### Crystals of two elements compared by density and mean nearest-neighbour distance

The table lists the density and mean nearest-neighbour distance of 12 crystals of two elements, calculated with SevenNet-0+D3(BJ) in SevenNet. The mean atomic mass given in the table is obtained from the formula, not from the calculations.

```
crystal            mean atomic mass (u)  density (g/cm³)  mean nearest-neighbour distance (Å)
CdO (wurtzite)                    64.20            6.413                               2.2083
As2Se3 (P2_1/c)                   77.35            5.500                               2.4944
Sb2Se3 (R-3m)                     96.09            6.060                               2.8331
ZnCl2 (P4_2/nmc)                  45.43            3.107                               2.2922
SiC (P6_3mc)                      20.05            3.241                               1.8807
InAs (wurtzite)                   94.87            5.547                               2.6422
ZrF4 (Ccce)                       33.44            4.513                               2.1290
GaTe (P-6m2)                      98.66            5.460                               2.5478
WS2 (P6_3/mmc)                    82.65            7.905                               2.4099
AuI (zinc blende)                161.94            8.178                               2.7744
BP (zinc blende)                  20.89            3.056                               1.9464
SnO2 (Pbcn)                       50.24            6.855                               2.0531
```

The mean atomic mass and the density tend to increase together: crystals with a higher mean atomic mass mostly have a higher density. GaTe has a higher mean atomic mass than SnO2 (98.66 u against 50.24 u), but its density is lower (5.460 g/cm³ against 6.855 g/cm³).

The lower density of GaTe compared with SnO2 follows from the room its atoms occupy, 30.006 Å³ per atom against 12.170 Å³. This outweighs their higher mean mass. With 8.178 g/cm³, AuI has the highest density in the table, while BP has the lowest, 3.056 g/cm³.